We calculated the effective electron mass, mean nearest-neighbour distance, effective hole mass and density of 8 crystals that contain carbon with SCAN, using GPAW. The table collects the results.

\begin{tabular}{lrrrrr}
\hline
crystal & structure & electron mass (mₑ) & mean nearest-neighbour distance (Å) & hole mass (mₑ) & density (g/cm³) \\
\hline
SiC & wurtzite & 0.35 & 1.885 & 0.7 & 3.2 \\
SiC & zinc blende & 0.29 & 1.888 & 0.5 & 3.2 \\
CO2 & P4\_12\_12 & 0.90 & 1.366 & 1.4 & 3.3 \\
GeC3O8 & C2 & 0.88 & 1.400 & 2.1 & 3.7 \\
GeSiC2 & R3m & 0.30 & 1.770 & 0.4 & 4.5 \\
GeC & zinc blende & 0.31 & 1.982 & 0.3 & 5.9 \\
GeC & P6\_3mc & 0.32 & 1.979 & 0.4 & 5.9 \\
SnC & zinc blende & 0.08 & 2.182 & 0.2 & 6.8 \\
\hline
\end{tabular}

- Crystals with a larger effective hole mass mostly have a smaller mean nearest-neighbour distance.
- Compare SiC (zinc blende) and GeSiC2. The effective hole mass of SiC (zinc blende) is larger, 0.5 mₑ against 0.4 mₑ, but its mean nearest-neighbour distance is larger: 1.888 Å against 1.770 Å.
- In SiC (zinc blende) 0.5 mₑ, GeC (zinc blende) 0.3 mₑ, SnC 0.2 mₑ, one element moves down its group and the effective hole mass decreases step by step.